For 8 crystals that contain antimony, the net spin moments per atom were calculated in GPAW at the PBEsol level and are listed below. No calculation is behind the mean atomic mass. It is fixed by the formula.

| crystal | structure | mean atomic mass (u) | net moment per atom (μB) |
|---|---|---|---|
| CsVSb | P4/nmm | 101.87 | 0.000 |
| SrMnSbF | P4/nmm | 70.83 | 0.000 |
| CaCoNiSb2 | I-4m2 | 80.24 | 0.142 |
| AlFe2Sb3O9 | Cmmm | 43.20 | 0.360 |
| V3Sb2Se3 | P-62m | 79.16 | 0.457 |
| FeSb | NiAs type | 88.80 | 0.563 |
| MnPd2Sb | Heusler | 97.38 | 1.059 |
| Cr2SbAs | Pmn2_1 | 75.17 | 1.204 |

Across these crystals, net spin moment per atom shows no clear dependence on mean atomic mass.